# Calculated Debye temperature and estimated Vickers hardness for crystals of three elements

Calculations with PBEsol in the unnamed code gave the Debye temperature and estimated Vickers hardness of 9 crystals of three elements shown in the table.

```
crystal	elastic Debye temperature (K)	estimated Vickers hardness (GPa)
Ga3In2Sb5 (I-4m2)	223.6	3.8
In3AsP2 (P-4m2)	273.1	4.6
Ga2InN3 (I-4m2)	506.7	12.4
Ga3In2As5 (C2)	281.8	5.1
SiSn2N4 (P2_1/m)	401.0	6.8
Al5InSb6 (Pmm2)	263.3	4.2
Si5GeN8 (I-4)	914.5	20.7
GaB5P6 (P31m)	868.7	19.5
Al5AsN4 (I-4)	703.5	13.0
```

Ordering the table by estimated Vickers hardness gives the same sequence as ordering it by Debye temperature, without exception. The 5 crystals that contain indium have a mean Debye temperature of 309.7 K. For the others, the mean is 721.9 K.